For 10 films with (110) faces, the table gives the mean nearest-neighbour distance and surface energy as obtained from MEAM calculations carried out with LAMMPS.

\begin{tabular}{lrrrr}
\hline
crystal & crystal structure & film & mean nearest-neighbour distance (Å) & surface energy (J/m²) \\
\hline
Fe4Co(110) & I4/m & 13.5 Å & 2.4566 & 2.45 \\
NiCu(110) & CsCl type & 10.0 Å & 2.4327 & 1.23 \\
MnNi2(110) & I4/mmm & 9.3 Å & 2.4693 & 1.82 \\
Pd(110) & fcc & 12.5 Å & 2.6901 & 1.73 \\
AlPt(110) & CsCl type & 10.8 Å & 2.6209 & 1.85 \\
LiMg(110) & CsCl type & 9.7 Å & 3.0368 & 0.56 \\
Mo(110) & bcc & 11.2 Å & 2.7250 & 2.84 \\
Ni(110) & fcc & 14.7 Å & 2.4616 & 2.03 \\
Ir(110) & fcc & 4.1 Å & 2.7153 & 3.06 \\
Nb(110) & bcc & 18.5 Å & 2.7627 & 2.27 \\
\hline
\end{tabular}

The mean nearest-neighbour distance does not follow the surface energy in any recognisable way here. The mean nearest-neighbour distance ranges from 2.4327 Å for NiCu(110) to 3.0368 Å for LiMg(110).